# Point defects in crystals that contain germanium compared by outward shift of the neighbours and density of states near the Fermi level

We calculated the outward shift of the neighbours and density of states near the Fermi level of 6 point defects in crystals that contain germanium with PBE in Quantum ESPRESSO 7.5, and the results are listed below.

```
crystal     crystal structure                                                      defect  mean outward shift of neighbours (Å)  DOS within 0.4 eV of the Fermi level (states/eV per atom)
WMoSi3Ge                 P4mm                         Ge-on-Mo antisite, cell of 24 atoms                                 0.064                                                       0.31
Si2Ge3C3                 P3m1           Ge-on-Si antisite (site 1 of 2), cell of 32 atoms                                 0.051                                                       0.13
Pd6Si2Ge                   P3           Ge-on-Si antisite (site 2 of 2), cell of 27 atoms                                 0.041                                                       0.23
Si3GeSn2C4                 Cm  Ge-on-Sn antisite (next to 3 C and 1 Ge), cell of 30 atoms                                -0.034                                                       0.14
Ti2SiGe                  Pmmm                  Ti vacancy (site 1 of 2), cell of 31 atoms                                -0.058                                                       0.70
GePb              zinc blende                         Ge-on-Pb antisite, cell of 32 atoms                                -0.215                                                       0.22
```

Looking down the outward shift of the neighbours column, the largest value belongs to the Ge-on-Mo antisite in WMoSi3Ge (0.064 Å) and the smallest to the Ge-on-Pb antisite in GePb (-0.215 Å). For these crystals, the density of states near the Fermi level and the outward shift of the neighbours appear to vary independently of each other.